In this section we compare 15 crystals of space group P3m1 that contain nitrogen. With G0W0@PBE in VASP, we calculate their band gaps, which the table lists. We first relax all structures with PBEsol and then carry out the calculations on them. We obtain the mean atomic mass from the formula, not from the calculations.

| crystal | band gap (eV) | mean atomic mass (u) |
|---|---|---|
| Ga3AsN4 | 0.4 | 42.5 |
| LaAlInN3 | 1.0 | 53.8 |
| YInN2 | 1.1 | 57.9 |
| Y3GaN4 | 1.6 | 49.1 |
| Y2GaN3 | 1.7 | 48.3 |
| ScGa2InN4 | 2.0 | 44.4 |
| AlGa4InN6 | 2.0 | 42.1 |
| MgZnSi2N4 | 2.0 | 25.2 |
| YAlInN3 | 2.3 | 45.5 |
| ScB2N3 | 2.3 | 18.1 |
| Sc2AlInN4 | 2.6 | 36.0 |
| YAlN2 | 2.7 | 36.0 |
| ScAlInN3 | 2.8 | 38.1 |
| Al5GaN6 | 5.0 | 24.1 |
| AlB2N3 | 5.1 | 15.1 |

The band gap ranges from 0.4 eV for Ga3AsN4 up to 5.1 eV for AlB2N3. The band gap and the mean atomic mass mostly move in opposite directions: a larger band gap usually comes with a lower mean atomic mass. ScAlInN3 does not follow this trend. Its band gap is larger than that of ScB2N3 (2.8 eV against 2.3 eV), but its mean atomic mass is higher (38.1 u against 18.1 u). We see a steady fall of the band gap along ScAlInN3 2.8 eV, YAlInN3 2.3 eV, LaAlInN3 1.0 eV, where each step swaps one element for the next heavier member of its group. The 8 crystals that contain aluminium have a mean band gap of 2.9 eV, while the others average 1.6 eV.